**Table: density of states near the Fermi level, mean nearest-neighbour distance and layer spacing of sheets that contain selenium**

Calculated density of states near the Fermi level, mean nearest-neighbour distance and layer spacing for 9 sheets that contain selenium are tabulated here. Method: rev-vdW-DF2, program: VASP.

| crystal | form | DOS within 0.2 eV of the Fermi level (states/eV per atom) | mean nearest-neighbour distance (Å) | layer spacing (Å) |
|---|---|---|---|---|
| GeBiSbSe4 | turned 180°, Se over Bi | 0.1 | 2.81 | 13.3395 |
| Hf2TeSe2S | 2 layers | 0.1 | 2.64 | 6.3618 |
| NbRhTe2Se2 | 2 layers | 0.2 | 2.59 | 6.5069 |
| HfTeSe | turned 180°, Se over Te | 0.2 | 2.74 | 7.1267 |
| TiSeS | 4 layers | 0.2 | 2.46 | 5.8959 |
| Zr4Te5Se3 | 2 layers | 0.3 | 2.78 | 6.5536 |
| GeSe2 | 4 layers | 0.3 | 2.59 | 6.0990 |
| TiSe2 | parallel, Se over Ti | 0.3 | 2.55 | 6.2748 |
| NbTeSe | parallel, Se over Nb | 1.0 | 2.67 | 6.6088 |

Where the layer spacing is larger, the mean nearest-neighbour distance is larger in most cases. NbRhTe2Se2 and Hf2TeSe2S run against this: NbRhTe2Se2 has the larger layer spacing (6.5069 Å against 6.3618 Å), yet its mean nearest-neighbour distance is smaller, 2.59 Å against 2.64 Å. The mean nearest-neighbour distance is largest for GeBiSbSe4 and smallest for TiSeS, at 2.81 Å and 2.46 Å.